Surface energy and mean nearest-neighbour distance for a set of films that contain tin

The table below lists the surface energy and mean nearest-neighbour distance of 11 films that contain tin, all of which were calculated with SevenNet-0+D3(BJ) in SevenNet.

| crystal | crystal structure | film | surface energy (J/m²) | mean nearest-neighbour distance (Å) |
|---|---|---|---|---|
| SrSnN2(100) | P4/nmm | 6.0 Å | 1.084 | 2.19 |
| SnO2(0001) | P3_121 | 6.3 Å | 1.141 | 1.97 |
| MgSnN2(11-20) | P3m1 | 3.5 Å | 1.382 | 1.97 |
| Sr2TiSnO6(100) | I4/m | 5.6 Å | 1.121 | 2.02 |
| MgSnP2(110) | I-42d | 8.4 Å | 0.826 | 2.49 |
| GeSnO4(001) | P2_1/c | 7.7 Å | 1.554 | 1.90 |
| Sr2HfSnO6(100) | I4/m | 5.8 Å | 1.246 | 2.10 |
| SnSiO4(010) | Cmmm | 9.7 Å | 1.531 | 1.86 |
| HfSnO4(010) | Cmmm | 6.8 Å | 1.206 | 2.01 |
| SnS2(110) | Pa-3 | 4.5 Å | 0.176 | 2.31 |
| MgSnO3(11-20) | R-3 | 10.6 Å | 1.741 | 2.02 |

The largest mean nearest-neighbour distance in the table belongs to MgSnP2(110) (2.49 Å), and the smallest to SnSiO4(010) (1.86 Å). As the surface energy becomes higher, the mean nearest-neighbour distance generally becomes smaller, though a few crystals may depart from this pattern. Against this trend, MgSnO3(11-20) combines a higher surface energy than SnO2(0001) (1.741 J/m² versus 1.141 J/m²) with a mean nearest-neighbour distance that is larger (2.02 Å versus 1.97 Å).